Point defects in crystals that contain nitrogen and their change in volume per atom, maximum gap near the Fermi level and distance to the site's neighbours

VASP 6.6.1 was used with PBEsol for all entries. The table holds change in volume per atom, maximum gap near the Fermi level and distance to the site's neighbours. It covers 18 point defects in crystals that contain nitrogen.

| crystal | crystal structure | defect | change in volume (%) | max. gap near the Fermi level (eV) | mean distance to neighbours (Å) |
|---|---|---|---|---|---|
| Sc3AlInN5 | R3m | 20% O | 3.59 | 0.3 | 2.372 |
| Ga3InN4 | P3m1 | 6.25% O | 0.92 | 0.4 | 2.057 |
| AlIn2N3 | P-3m1 | 6.25% Sn | 0.70 | 0.5 | 2.259 |
| Si2GeN4 | Imma | Bi-doped, cell of 28 atoms | 5.46 | 0.5 | 2.183 |
| ScN | P6_3/mmc | Sn-doped, cell of 32 atoms | 0.22 | 0.6 | 2.173 |
| GaN | wurtzite | Mn-doped, cell of 36 atoms | 0.11 | 0.7 | 1.961 |
| Al2InN3 | P3m1 | Hg-doped, cell of 48 atoms | 0.07 | 0.7 | 2.205 |
| ScAlN2 | R-3m | S-doped, cell of 28 atoms | 4.21 | 0.8 | 2.357 |
| Sr2NCl | R-3m | C-doped, +1% biaxial strain in the (0001) plane, cell of 28 atoms | 0.32 | 0.9 | 2.681 |
| Sc2InN3 | Immm | Zr-doped, cell of 30 atoms | 0.49 | 1.0 | 2.237 |
| ScGa2InN4 | Pm | S-doped, cell of 32 atoms | 4.00 | 1.2 | 2.438 |
| GaAl3N4 | Pm-3m | C-doped, cell of 32 atoms | 1.02 | 1.5 | 2.054 |
| ScGaInN3 | P3m1 | 8.33% O | 0.70 | 1.5 | 2.260 |
| Zn4Si3GeN8 | P1 | O-doped, cell of 32 atoms | 1.60 | 2.7 | 1.746 |
| Al5GaN6 | P31m | 16.7% O | 2.60 | 3.0 | 1.974 |
| MgSiN2 | I-42d | 25% Al | 2.94 | 3.3 | 1.874 |
| AlBN2 | P3m1 | 5.56% C, −1% biaxial strain in the (0001) plane | 0.60 | 3.6 | 1.772 |
| AlN | rock salt | In-doped, cell of 54 atoms | 2.19 | 4.3 | 2.150 |

The top value of the change in volume per atom belongs to Bi-doped Si2GeN4: 5.46 %. The bottom value belongs to Hg-doped Al2InN3: 0.07 %. Compare the change in volume per atom with the distance to the site's neighbours. No clear pattern appears. The mean change in volume per atom is 3.33 % for the 3 crystals that contain silicon. It is 1.45 % for the remaining ones.